For 12 crystals that contain mercury we have calculated the density and mean nearest-neighbour distance with PET-MAD-S 1.6, and the runs were done in UPET 0.3.1. The results are tabulated below. Unlike the other columns, the mean atomic mass is not a computed quantity but follows from the formula.

| crystal | structure | mean atomic mass (u) | density (g/cm³) | mean nearest-neighbour distance (Å) |
|---|---|---|---|---|
| ZnHg3Se2S2 | Pm | 111 | 7.1 | 2.48 |
| Zn3Hg2SeS4 | I-4m2 | 80 | 5.9 | 2.43 |
| HgGeO3 | R32 | 64 | 9.1 | 1.98 |
| Sr2HgSn | I4/mmm | 124 | 6.4 | 3.46 |
| Hg5Te4S | I4/mmm | 155 | 9.4 | 2.87 |
| Cs2HgO2 | I4/mmm | 100 | 5.8 | 2.34 |
| HgTe | P6_3/mmc | 164 | 7.7 | 2.79 |
| Hg2PCl | R3m | 117 | 6.8 | 2.55 |
| Hg2SeS | Cm | 128 | 7.6 | 2.60 |
| Cd4HgTe4Se | P1 | 124 | 6.1 | 2.76 |
| HgSnPb3S5 | I4mm | 110 | 7.1 | 2.68 |
| MgAg2HgAs2S6 | P1 | 65 | 4.8 | 2.35 |

The largest mean nearest-neighbour distance in the table belongs to Sr2HgSn (3.46 Å), and the smallest to HgGeO3 (1.98 Å). By and large, the mean atomic mass rises with the mean nearest-neighbour distance. Crystals whose mean nearest-neighbour distance is larger tend to have a mean atomic mass that is higher. Compare Sr2HgSn and HgTe. Although Sr2HgSn has the larger mean nearest-neighbour distance (3.46 Å, with 2.79 Å for HgTe), its mean atomic mass is lower, at 124 u against 164 u.